### Results for crystals of space group R3m: mean nearest-neighbour distance and density

The mean nearest-neighbour distance and density of 8 crystals of space group R3m were computed with UPET, using PET-OMat-S, and are shown in the following table. The mean atomic mass column needs no calculation, since it follows from the formula alone.

\begin{tabular}{lrrr}
\hline
crystal & mean nearest-neighbour distance (Å) & mean atomic mass (u) & density (g/cm³) \\
\hline
HfSeS & 2.597 & 96.51 & 6.5 \\
Mg5Hg3Se4S4 & 2.554 & 72.96 & 4.6 \\
Li2Cd2AsN & 2.369 & 54.60 & 5.3 \\
LuCrFeO4 & 2.038 & 49.54 & 6.5 \\
V2CoNiSi2 & 2.334 & 45.95 & 5.7 \\
ZnSiCS & 2.048 & 34.38 & 4.0 \\
Si7Ge & 2.371 & 33.65 & 2.7 \\
Al2B3N5 & 1.628 & 15.64 & 3.3 \\
\hline
\end{tabular}

As a rule, the mean atomic mass is higher where the density is higher, though the rule is not strict. Compare LuCrFeO4 with Mg5Hg3Se4S4. The density of LuCrFeO4 is higher (6.5 g/cm³ against 4.6 g/cm³), while its mean atomic mass is lower (49.54 u against 72.96 u), contrary to the tendency. Mg5Hg3Se4S4 is less dense than LuCrFeO4 even though its atoms are heavier. The reason is that they take up more room, with a volume per atom of 26.399 Å³ against 12.641 Å³, and density is the mean atomic mass divided by the volume per atom.